# Calculated band gap and effective electron mass of crystals of four elements

I calculated band gap and effective electron mass for 6 crystals of four elements with r2SCAN+D4, using VASP. The results are collected in the table below. The geometries had been relaxed with PBE before I ran these calculations. I derived the mean atomic mass from each formula. It is not a calculated result.

\begin{tabular}{lrrrr}
\hline
crystal & structure & band gap (eV) & mean atomic mass (u) & electron mass (mₑ) \\
\hline
Mg4Te2SeS & P4mm & 1.5 & 57.93 & 0.286 \\
BaSrCl2F2 & Imma & 6.2 & 55.64 & 0.571 \\
Na2Li2TeSe3 & P3m1 & 0.4 & 53.05 & 0.267 \\
MgZnCd2O4 & P3m1 & 0.8 & 47.31 & 0.171 \\
Na2Li2Se3O & P3m1 & 0.4 & 39.10 & 0.415 \\
SiSbAsO7 & P6\_3 & 2.7 & 33.68 & 0.509 \\
\hline
\end{tabular}

On the whole, a larger band gap goes with a larger effective electron mass in this table. An exception is MgZnCd2O4: its band gap (0.8 eV) is larger than that of Na2Li2Se3O (0.4 eV), yet its effective electron mass (0.171 mₑ) is smaller than that of Na2Li2Se3O (0.415 mₑ). The mean band gap is 0.8 eV for the 3 crystals that contain selenium and 3.2 eV for those that do not.